Each row of the table is one of 12 point defects in crystals that contain magnesium. The substitution energy, maximum gap near the Fermi level and distance to the site's neighbours are given for each. The calculations used HSE06 and were run in the unnamed code.

| crystal | crystal structure | defect | substitution energy (eV) | max. gap near the Fermi level (eV) | mean distance to neighbours (Å) |
|---|---|---|---|---|---|
| Mg2SiO4 | P-3m1 | Ga-doped, cell of 42 atoms | 6.4 | 5.4 | 1.841 |
| MgMoO4 | C2/m | Ta-doped, cell of 24 atoms | 0.1 | 3.5 | 1.843 |
| MgCu2SiS4 | Pmn2_1 | B-doped, cell of 32 atoms | 2.1 | 3.1 | 1.941 |
| MgAl2O4 | Cmcm | Ni-doped, cell of 70 atoms | 5.2 | 2.7 | 1.951 |
| Ba2MgP2 | Ibam | O-doped, cell of 30 atoms | −0.8 | 1.3 | 2.025 |
| MgGa2SiN4 | I-42m | In-doped, cell of 40 atoms | 1.5 | 4.0 | 2.110 |
| La2MgHfO6 | P2_1/c | N-doped, cell of 40 atoms | 5.6 | 3.1 | 2.151 |
| MgO2 | Pa-3 | Bi-doped, cell of 48 atoms | 5.7 | 2.8 | 2.337 |
| Mg3Nb6O11 | P-3m1 | P-doped, cell of 40 atoms | 5.6 | 0.4 | 2.418 |
| MgZn6Te2Se5 | R3m | Fe-doped, cell of 42 atoms | 0.5 | 1.1 | 2.629 |
| Mg2GaCuSe4 | I-42m | I-doped, cell of 40 atoms | 1.8 | 1.5 | 2.855 |
| Mg2Zn2HgSe5 | I-4m2 | I-doped, cell of 50 atoms | 1.9 | 1.7 | 2.935 |

Now compare distance to the site's neighbours and maximum gap near the Fermi level. Crystals with a larger distance to the site's neighbours mostly have a smaller maximum gap near the Fermi level. This is a tendency, not a strict rule. Here is a case that breaks the rule. Bi-doped MgO2 has a distance to the site's neighbours of 2.337 Å, O-doped Ba2MgP2 one of 2.025 Å. So the distance to the site's neighbours is larger for Bi-doped MgO2. Its maximum gap near the Fermi level is 2.8 eV, though, and that is larger than 1.3 eV for O-doped Ba2MgP2. Another exception is I-doped Mg2Zn2HgSe5 compared with P-doped Mg3Nb6O11. The distance to the site's neighbours of I-doped Mg2Zn2HgSe5 is larger (2.935 Å vs. 2.418 Å). Its maximum gap near the Fermi level, however, is larger (1.7 eV vs. 0.4 eV). Look at the 3 crystals that contain selenium. On average their distance to the site's neighbours is 2.806 Å. For all the others it is 2.069 Å. For I-doped Mg2Zn2HgSe5 the distance to the site's neighbours is 2.935 Å. No crystal in the table goes above that. For Ga-doped Mg2SiO4 it is 1.841 Å, and none goes below.

Each defect is neutral. The energy counts atoms as taken from or given to the pure elements.